Here are the band gap, volume per atom and density I calculated for 20 crystals that contain cadmium, using vdW-DF-cx as implemented in SIESTA.

| crystal | band gap (eV) | volume per atom (Å³) | density (g/cm³) |
|---|---|---|---|
| Zn2CdS3 (P3m1) | 1.566 | 21.60 | 4.349 |
| Cd2HgS3 (I-4m2) | 0.613 | 25.72 | 5.612 |
| CdF2 (fluorite) | 3.048 | 12.97 | 6.420 |
| BaSr2CdFe2O6 (Cm) | 0.000 | 14.54 | 6.021 |
| Cd2HgTe3 (I-4m2) | 0.188 | 35.50 | 6.301 |
| Mg5CdSe6 (P3m1) | 1.950 | 27.10 | 3.614 |
| Ba2SrCdFe2O6 (C2/m) | 0.000 | 15.18 | 6.219 |
| ZnCdSb4 (F222) | 0.000 | 29.78 | 6.178 |
| In2CdO4 (spinel) | 0.898 | 14.24 | 6.766 |
| CdHg4Te5 (I-4m2) | 0.000 | 35.19 | 7.327 |
| Mg2Cd3Hg3Se8 (P222) | 0.513 | 28.62 | 5.872 |
| ZnGa4CdO8 (F-43m) | 1.915 | 11.22 | 6.180 |
| KCdSb (P4/nmm) | 0.000 | 31.62 | 4.784 |
| LiCdH2 (P4/mmm) | 0.000 | 11.59 | 4.348 |
| MnCdS2 (Cm) | 0.553 | 23.23 | 4.136 |
| CdAg2 (I4/mmm) | 0.000 | 17.90 | 10.149 |
| ZnCdSnO4 (Pmma) | 0.317 | 13.16 | 6.497 |
| ZnCdAs4 (F222) | 0.368 | 23.66 | 5.586 |
| LiMgCd (half-Heusler) | 0.000 | 21.73 | 3.659 |
| Cd2SeS (P3m1) | 0.795 | 27.21 | 5.123 |

Of all the crystals in the table, CdAg2 has the highest density, at 10.149 g/cm³, while Mg5CdSe6 has the lowest, at 3.614 g/cm³. As far as this table goes, the volume per atom shows no clear dependence on the density. The density of a crystal equals its mean atomic mass divided by its volume per atom. When the mass is given in u and the volume in Å³, multiplying by 1.6605 yields g/cm³.